**Calculated Fermi velocity, density and lattice parameter c for crystals of the WC type**

The table lists the Fermi velocity, density and lattice parameter c of 13 crystals of the WC type, calculated with PBEsol in VASP.

```
crystal	mean Fermi velocity (×10⁵ m/s)	density (g/cm³)	c (Å)
CrN	3.45	6.98	2.575
VSe	3.07	7.20	3.224
TiNi	2.16	6.72	4.037
InCu	10.22	8.59	4.098
TiRh	2.67	8.58	4.129
MgPt	8.05	11.52	4.221
HfCr	3.17	11.15	4.302
PtRu	3.67	17.32	4.382
RhMo	4.93	11.55	4.401
CdHg	12.19	11.72	4.574
HfGa	3.99	11.00	4.591
TiAl	3.00	3.84	4.621
TiZn	3.61	6.27	4.741
```

The Fermi velocity mostly increases together with the density. TiRh departs from this trend. Its density is higher than that of TiZn (8.58 g/cm³ against 6.27 g/cm³), yet its Fermi velocity is lower (2.67 ×10⁵ m/s against 3.61 ×10⁵ m/s).

MgPt and CdHg are close in density (11.52 g/cm³ versus 11.72 g/cm³) but differ clearly in Fermi velocity (8.05 ×10⁵ m/s versus 12.19 ×10⁵ m/s). Values of the density lie between 3.84 g/cm³, for TiAl, and 17.32 g/cm³, for PtRu. Averaged over the 4 crystals that contain titanium, the density is 6.35 g/cm³, against 10.78 g/cm³ for the other crystals.